This table holds the formation energy and density of states near the Fermi level of 9 crystals that contain tantalum. The numbers come from PBEsol calculations run in Quantum ESPRESSO. The mean atomic mass does not come from the calculations. You can get it from the formula alone.

| crystal | structure | mean atomic mass (u) | formation energy (eV/atom) | DOS within 0.2 eV of the Fermi level (states/eV per atom) |
|---|---|---|---|---|
| Ti2Ta2CN3 | Cm | 63.96 | -1.241 | 0.488 |
| BaSrTa2O6 | P4/mmm | 68.28 | -2.983 | 0.239 |
| TaO2 | rutile | 70.98 | -2.666 | 0.391 |
| Ti2Ta3Si2C3 | R3m | 73.08 | -0.653 | 0.571 |
| TaNbCo6 | P4/mmm | 78.43 | -0.212 | 0.914 |
| TaMn2Al | Heusler | 79.45 | -0.313 | 0.767 |
| Ta2NbSi3Ge3 | C2 | 84.11 | -0.467 | 0.371 |
| Ti3Ta3Al2 | R32 | 92.55 | -0.176 | 1.391 |
| TaW2C2 | P6_3/mmc | 114.53 | -0.038 | 0.520 |

As a rule, a higher density of states near the Fermi level comes with a higher formation energy. There may be exceptions. Compare Ti2Ta2CN3 (density of states near the Fermi level 0.488 states/eV per atom, formation energy -1.241 eV/atom) with Ta2NbSi3Ge3 (density of states near the Fermi level 0.371 states/eV per atom, formation energy -0.467 eV/atom). Ti2Ta2CN3 has the higher density of states near the Fermi level, yet the lower formation energy.